The table lists the maximum atomic spin moment, volume per atom and density of 11 crystals that contain chromium, all calculated with AM05 in VASP 6.6.1.

```
crystal         structure  max. spin moment of an atom (μB)  volume per atom (Å³)  density (g/cm³)
TiCr3N4             Pm-3m                               2.2                  8.72             6.19
CrWN2                Imm2                               1.0                  9.07            12.07
TaCrN2             P4/mmm                               2.4                  9.64            11.24
TaCrCN                R3m                               2.0                  9.76            11.02
ZrCrN2              P-6m2                               1.6                 10.01             7.10
CrInCN             P4/mmm                               2.7                 11.14             7.19
CrSi            CsCl type                               0.7                 11.43             5.82
LaCrO3   cubic perovskite                               2.6                 11.44             6.93
CrReO4              P-43m                               3.7                 13.72             6.09
CrSi             P6_3/mmc                               1.7                 16.49             4.03
CrSi          zinc blende                               2.2                 19.56             3.40
```

The largest maximum atomic spin moment belongs to CrReO4, at 3.7 μB, and the smallest maximum atomic spin moment to CrSi (CsCl type), at 0.7 μB. There is no clear pattern between maximum atomic spin moment and volume per atom across these crystals. For the 3 crystals that contain silicon, the mean maximum atomic spin moment comes to 1.5 μB. The others average 2.3 μB.